Crystals of space group P-62c: formation energy and mean nearest-neighbour distance

This page collects the calculated formation energy and mean nearest-neighbour distance of 7 crystals of space group P-62c, obtained with SevenNet-l3i5 in SevenNet.

<table>
<tr><th>crystal</th><th>formation energy (eV/atom)</th><th>mean nearest-neighbour distance (Å)</th></tr>
<tr><td>Cr2MoN3</td><td>-0.458</td><td>2.0775</td></tr>
<tr><td>BaAlAsO3F2</td><td>-2.490</td><td>1.9895</td></tr>
<tr><td>W3PN2</td><td>-0.062</td><td>2.2593</td></tr>
<tr><td>BaAlBO3F2</td><td>-3.199</td><td>1.7458</td></tr>
<tr><td>W3P2N</td><td>-0.191</td><td>2.3464</td></tr>
<tr><td>Pd6SiGe2</td><td>-0.582</td><td>2.5098</td></tr>
<tr><td>BaAlGaO3F2</td><td>-2.898</td><td>1.9593</td></tr>
</table>

Where the formation energy is higher, the mean nearest-neighbour distance is usually larger too. One exception is W3PN2 compared with Pd6SiGe2: a higher formation energy (-0.062 eV/atom against -0.582 eV/atom), but a smaller mean nearest-neighbour distance (2.2593 Å against 2.5098 Å). At -0.062 eV/atom, the formation energy of W3PN2 is the highest in the table. At -3.199 eV/atom, that of BaAlBO3F2 is the lowest.